# How crystals that contain vanadium compare in Debye temperature, formation energy, elastic constant C12 and density

For 7 crystals that contain vanadium, the Debye temperature, formation energy, elastic constant C12 and density were calculated with MACE-MPA-0 in MACE, and the table gathers the results.

| crystal | elastic Debye temperature (K) | formation energy (eV/atom) | C12 (GPa) | density (g/cm³) |
|---|---|---|---|---|
| Hf2V3N5 (R-3m) | 542 | -1.34 | 167.8 | 9.70 |
| TiV2C2 (R-3m) | 735 | -0.65 | 133.0 | 5.41 |
| TaVBe2B2 (P-6m2) | 868 | -0.58 | 161.4 | 8.15 |
| VWC2 (P-3m1) | 686 | -0.17 | 303.8 | 10.69 |
| VW2Mo3C6 (P3m1) | 646 | -0.14 | 255.0 | 10.65 |
| TaVSi2 (R-3m) | 383 | -0.07 | 48.3 | 7.93 |
| V6NiCu (Pm-3) | 406 | -0.02 | 88.9 | 6.95 |

Sorting the table by density reveals a broad trend: crystals with a higher density mostly have a higher elastic constant C12 too. One pair that goes against it is TaVSi2 and TiV2C2. Although TaVSi2 has the higher density, 7.93 g/cm³ compared with 5.41 g/cm³, its elastic constant C12 of 48.3 GPa is lower than the 133.0 GPa of TiV2C2. At the top stands VWC2, whose elastic constant C12 of 303.8 GPa is the highest in the table. At the other end lies TaVSi2, at 48.3 GPa.